Density and volume per atom of crystals of space group Pm

For 14 crystals of space group Pm, we calculated the density and volume per atom. The calculations used PBE and were carried out in GPAW. The mean atomic mass needs no simulation. Each formula determines it.

```
crystal        density (g/cm³)  volume per atom (Å³)  mean atomic mass (u)
Li2SbH2Cl                2.513                 19.07                  28.9
FeCo2NiB4                7.268                  7.87                  34.5
Si7Sn                    2.959                 22.12                  39.4
Ti2WMoSi4                6.928                 14.62                  61.0
HfTi3Si2Ge2              6.704                 16.21                  65.4
AlCoAgAs                 7.114                 15.68                  67.2
Hf2TiSi4Ge               7.224                 16.95                  73.7
Zn2Cd2Se3S               5.070                 25.57                  78.1
TaBiS5                   4.322                 30.20                  78.6
GeSnSe2                  5.480                 26.46                  87.3
Mn3Cu2AuSn2              9.527                 15.82                  90.8
GaIn5As6                 5.310                 28.49                  91.1
Zn5Hg3Se8                6.220                 26.04                  97.5
Cu2AgAuPd2Sn2           10.804                 16.95                 110.3
```

Of all the crystals here, Cu2AgAuPd2Sn2 has the highest density, at 10.804 g/cm³. Li2SbH2Cl has the lowest, at 2.513 g/cm³. Crystals with a larger volume per atom tend to have a lower density.

The tendency does not hold for Cu2AgAuPd2Sn2 and Ti2WMoSi4. Of the two, Cu2AgAuPd2Sn2 has the larger volume per atom, at 16.95 Å³ compared with 14.62 Å³. But its density of 10.804 g/cm³ is higher than the 6.928 g/cm³ of Ti2WMoSi4. In Cu2AgAuPd2Sn2, each atom has more room than in Ti2WMoSi4. Still, Cu2AgAuPd2Sn2 is the denser crystal. Its atoms average 110.3 u, compared with 61.0 u for Ti2WMoSi4. The extra mass per atom outweighs the extra volume. A calculation does not prove that a crystal can be made. Some of the crystals here exist only on paper.